Computed density of states near the Fermi level and mean nearest-neighbour distance for films that contain titanium

The table gives the density of states near the Fermi level and mean nearest-neighbour distance of 6 films that contain titanium, all of which I computed at the PBEsol level using SIESTA.

| crystal | crystal structure | film | DOS within 0.2 eV of the Fermi level (states/eV per atom) | mean nearest-neighbour distance (Å) |
|---|---|---|---|---|
| TiPtSi2(100) | Pmn2_1 | 4.0 Å | 0.552 | 2.455 |
| ZrTiN2(11-20) | P-6m2 | 6.2 Å | 0.574 | 2.043 |
| TiSi2(001) | – | 9 Å, Ti at the surface | 0.768 | 2.499 |
| Ti2CuRu(110) | P4/mmm | 4.3 Å | 1.022 | 2.484 |
| Ti3Ag(0001) | P6_3/mmc | 9.6 Å | 1.658 | 2.805 |
| HfTi2(100) | – | 7 Å, Ti at the surface | 1.819 | 2.788 |

As a rule, though not without exceptions, the crystals with a larger mean nearest-neighbour distance are also those whose density of states near the Fermi level is higher. Compare TiPtSi2(100) and ZrTiN2(11-20). The mean nearest-neighbour distance of TiPtSi2(100) is larger (2.455 Å against 2.043 Å), but its density of states near the Fermi level is lower (0.552 states/eV per atom against 0.574 states/eV per atom), contrary to the tendency. At the upper end of the mean nearest-neighbour distance values lies Ti3Ag(0001) with 2.805 Å. At the lower end lies ZrTiN2(11-20) with 2.043 Å.